# Computed band gap and surface energy of films that contain hydrogen

The values of band gap and surface energy in the table come from PBE calculations in the unnamed code on 10 films that contain hydrogen.

```
crystal          crystal structure    film  band gap (eV)  surface energy (J/m²)
RbBH4(001)                   F-43m   7.0 Å           5.58                   0.09
InHO2(100)                  Pmn2_1  11.7 Å           1.49                   1.11
AgHF2(10-10)                  R-3m   8.9 Å           0.95                   0.24
NaHClF(11-20)                  R3m  10.2 Å           4.80                   0.12
ZrTiFe2H2(010)                Amm2   6.0 Å           0.00                   1.51
LaNiSnH2(11-20)           P6_3/mmc   4.4 Å           0.00                   0.99
Zr2VCoH6(010)                 Amm2   3.6 Å           0.00                   1.39
CaH2(100)                     Pnma   5.9 Å           3.25                   0.55
LaHS(100)                   P4/nmm   8.1 Å           1.30                   0.87
TiH2(110)                 fluorite   4.7 Å           0.00                   1.58
```

At 1.58 J/m², the surface energy of TiH2(110) exceeds that of every other crystal here, and at 0.09 J/m², the surface energy of RbBH4(001) falls below all the rest. Where the surface energy is higher, the band gap is usually smaller. One exception involves InHO2(100) and AgHF2(10-10). The surface energy of InHO2(100) is higher (1.11 J/m² against 0.24 J/m²), but its band gap is larger (1.49 eV against 0.95 eV).